## Calculated work function, density of states near the Fermi level and maximum atomic spin moment of films that contain germanium

The work function, density of states near the Fermi level and maximum atomic spin moment reported here for 11 films that contain germanium are calculated values. They were obtained with GPAW, using PBEsol.

```
crystal,crystal structure,film,work function (eV),DOS within 0.2 eV of the Fermi level (states/eV per atom),max. spin moment of an atom (μB)
CrGeTe2(001),Pnnm,8.1 Å,4.345,0.3,3.4
MgMnGe(001),P4/nmm,6.4 Å,3.567,0.7,2.2
HfMnGe(10-10),P-62m,22.6 Å,3.837,0.9,2.8
CoRuSiGe(001),P2_1,9.4 Å,4.706,0.8,0.9
Mn2SiGe(100),P2_1,9.1 Å,4.359,0.6,2.7
Co2NiGe(110),Heusler,7.9 Å,4.938,1.2,1.1
MnPdGe(10-10),P-62m,10.2 Å,4.567,0.5,3.5
SrFePdGe2(100),I-4m2,4.2 Å,3.727,0.8,2.2
Fe3Os3Ge2(111),–,"8 Å, Os at the surface",4.790,1.2,2.1
CaMn2Ge2(100),I4/mmm,7.9 Å,4.034,0.6,2.8
CeNi2Ge2(100),I4/mmm,6.1 Å,3.874,1.9,0.7
```

The density of states near the Fermi level is highest for CeNi2Ge2(100) (1.9 states/eV per atom) and lowest for CrGeTe2(001) (0.3 states/eV per atom). Where the density of states near the Fermi level is higher, the maximum atomic spin moment is mostly smaller. Counter to this tendency, the maximum atomic spin moment of HfMnGe(10-10) (2.8 μB) is larger than that of MgMnGe(001) (2.2 μB), even though the density of states near the Fermi level of HfMnGe(10-10) is higher (0.9 states/eV per atom vs 0.7 states/eV per atom).